Crystals of space group R-3m: formation energy and mean nearest-neighbour distance

I ran PBEsol calculations in VASP for 10 crystals of space group R-3m. The table gives their formation energy and mean nearest-neighbour distance. The mean atomic mass is not a result of the calculations. It follows from the formula.

```
crystal   formation energy (eV/atom)  mean nearest-neighbour distance (Å)  mean atomic mass (u)
Pb4TeSe3                      −0.495                                 3.08                   149
Zn6Bi3As                       0.237                                 2.60                   109
Cu3Pb                          0.131                                 2.60                    99
Cu7Mo6                         0.182                                 2.46                    79
TiNbCo4                       −0.278                                 2.43                    63
LaOF                          −3.930                                 2.44                    58
Ti3NbN4                       −1.775                                 2.11                    37
Ti4NbN5                       −1.809                                 2.11                    35
TiGeO4                        −2.353                                 1.75                    31
Li4CdP2                       −0.515                                 2.47                    29
```

Zn6Bi3As comes out with the highest formation energy, 0.237 eV/atom. At the other end is LaOF, with −3.930 eV/atom. Crystals with a higher mean atomic mass mostly have a higher formation energy as well. It is a tendency, not a strict rule. LaOF and Li4CdP2 go against this. LaOF has the higher mean atomic mass, 58 u against 29 u. Yet its formation energy is lower, −3.930 eV/atom against −0.515 eV/atom. Pb4TeSe3 and Cu7Mo6 also go against the tendency. With 149 u against 79 u, Pb4TeSe3 has the higher mean atomic mass. Its formation energy of −0.495 eV/atom is still lower than the 0.182 eV/atom of Cu7Mo6.